# Crystals that contain silicon and their shear modulus, maximum zone-centre phonon frequency without LO shift, longitudinal speed of sound and Poisson's ratio

For 15 crystals that contain silicon, we compute the shear modulus, maximum zone-centre phonon frequency without LO shift, longitudinal speed of sound and Poisson's ratio with MACE-MPA-0, using MACE, and collect the results in the table below.

```json
[
  {"crystal": "FePtSiGe (P2_1)", "shear modulus (GPa)": 38.7, "max. phonon at Γ, no LO shift (cm⁻¹)": 377.4, "longitudinal speed of sound (km/s)": 3.958, "Poisson's ratio": 0.345},
  {"crystal": "Ni5Ru2Si2Ge2 (P3m1)", "shear modulus (GPa)": 39.2, "max. phonon at Γ, no LO shift (cm⁻¹)": 366.0, "longitudinal speed of sound (km/s)": 5.190, "Poisson's ratio": 0.392},
  {"crystal": "TiWSi4 (P4/nmm)", "shear modulus (GPa)": 125.8, "max. phonon at Γ, no LO shift (cm⁻¹)": 400.7, "longitudinal speed of sound (km/s)": 7.140, "Poisson's ratio": 0.227},
  {"crystal": "CoNiPtSi6 (Imm2)", "shear modulus (GPa)": 37.5, "max. phonon at Γ, no LO shift (cm⁻¹)": 361.9, "longitudinal speed of sound (km/s)": 5.715, "Poisson's ratio": 0.388},
  {"crystal": "TiSiN2O (Cm)", "shear modulus (GPa)": 56.5, "max. phonon at Γ, no LO shift (cm⁻¹)": 915.1, "longitudinal speed of sound (km/s)": 7.563, "Poisson's ratio": 0.257},
  {"crystal": "Pt6Si2Ge (P31m)", "shear modulus (GPa)": 40.4, "max. phonon at Γ, no LO shift (cm⁻¹)": 380.6, "longitudinal speed of sound (km/s)": 3.860, "Poisson's ratio": 0.396},
  {"crystal": "W3MoSi8 (Cmmm)", "shear modulus (GPa)": 194.9, "max. phonon at Γ, no LO shift (cm⁻¹)": 399.8, "longitudinal speed of sound (km/s)": 7.878, "Poisson's ratio": 0.229},
  {"crystal": "TaNbSi4 (P2)", "shear modulus (GPa)": 149.2, "max. phonon at Γ, no LO shift (cm⁻¹)": 395.7, "longitudinal speed of sound (km/s)": 7.741, "Poisson's ratio": 0.243},
  {"crystal": "NiIrSiGe (Pmc2_1)", "shear modulus (GPa)": 68.7, "max. phonon at Γ, no LO shift (cm⁻¹)": 373.2, "longitudinal speed of sound (km/s)": 5.018, "Poisson's ratio": 0.322},
  {"crystal": "Zr2Ni2SiGe3 (Pm)", "shear modulus (GPa)": 44.5, "max. phonon at Γ, no LO shift (cm⁻¹)": 323.2, "longitudinal speed of sound (km/s)": 4.978, "Poisson's ratio": 0.333},
  {"crystal": "SiSnS4 (P2)", "shear modulus (GPa)": 6.5, "max. phonon at Γ, no LO shift (cm⁻¹)": 453.2, "longitudinal speed of sound (km/s)": 3.216, "Poisson's ratio": 0.364},
  {"crystal": "LuYSi2O7 (C2)", "shear modulus (GPa)": 63.7, "max. phonon at Γ, no LO shift (cm⁻¹)": 1039.0, "longitudinal speed of sound (km/s)": 6.737, "Poisson's ratio": 0.305},
  {"crystal": "NiRuSi2 (P2_1)", "shear modulus (GPa)": 85.3, "max. phonon at Γ, no LO shift (cm⁻¹)": 372.7, "longitudinal speed of sound (km/s)": 6.517, "Poisson's ratio": 0.313},
  {"crystal": "Si3Ge9Sn4 (Cm)", "shear modulus (GPa)": 27.1, "max. phonon at Γ, no LO shift (cm⁻¹)": 315.2, "longitudinal speed of sound (km/s)": 4.402, "Poisson's ratio": 0.302},
  {"crystal": "NiIrSi2 (Pm)", "shear modulus (GPa)": 79.4, "max. phonon at Γ, no LO shift (cm⁻¹)": 414.7, "longitudinal speed of sound (km/s)": 5.461, "Poisson's ratio": 0.306}
]
```

Crystals with a higher longitudinal speed of sound tend to have a higher shear modulus as well. Compared with Zr2Ni2SiGe3, CoNiPtSi6 goes against the trend. It has a higher longitudinal speed of sound, 5.715 km/s instead of 4.978 km/s, and still its shear modulus of 37.5 GPa is lower than the 44.5 GPa of Zr2Ni2SiGe3. Taking the 6 crystals that contain germanium as one group, we obtain a mean longitudinal speed of sound of 4.568 km/s. The other crystals give 6.441 km/s.